**Crystals that contain tellurium: mean nearest-neighbour distance, effective hole mass and effective electron mass**

For 14 crystals that contain tellurium, the mean nearest-neighbour distance, effective hole mass and effective electron mass were calculated with r2SCAN in GPAW 26.7.0. The results are listed in the table below. Unlike the calculated properties, the mean atomic mass requires nothing beyond the formula.

```
crystal       structure  mean nearest-neighbour distance (Å)  hole mass (mₑ)  mean atomic mass (u)  electron mass (mₑ)
Al2TeC              R3m                               2.1440            0.28                  48.4                0.31
Be4TeSe3          P-43m                               2.2803            0.34                  50.1                0.32
Zn4TeSe2S          P3m1                               2.4296            0.31                  72.4                0.14
Li2HgSiTeSe3         P1                               2.4331            0.87                  75.9                0.19
MgZnTeSe           Pmm2                               2.5591            0.38                  74.1                0.18
MgZnTeSe           P3m1                               2.5803            0.44                  74.1                0.15
Mg5HgTe3S3         P3m1                               2.5813            0.54                  66.8                0.24
ZnAg2GeTe4          I-4                               2.6617            0.13                 108.0                0.06
ZnCd4HgTe6           Pm                               2.7685            0.18                 123.4                0.08
Al2GaIn5Te8          C2                               2.7687            0.29                 107.4                0.35
BiSbTe2S             Cm                               2.8171            0.47                 123.6                0.15
AlGaTe2          I4/mcm                               2.8175            0.37                  88.0                0.48
SnTe           P6_3/mmc                               3.1114            0.09                 123.2                1.15
Cs3AuTe        P6_3/mmc                               3.7296            2.93                 144.7                0.59
```

As a rule, a larger mean nearest-neighbour distance goes with a higher mean atomic mass, though not in every case. Compare Mg5HgTe3S3 (mean nearest-neighbour distance 2.5813 Å, mean atomic mass 66.8 u) with Li2HgSiTeSe3 (mean nearest-neighbour distance 2.4331 Å, mean atomic mass 75.9 u). The mean nearest-neighbour distance is larger for Mg5HgTe3S3, but the mean atomic mass is lower, contrary to the tendency.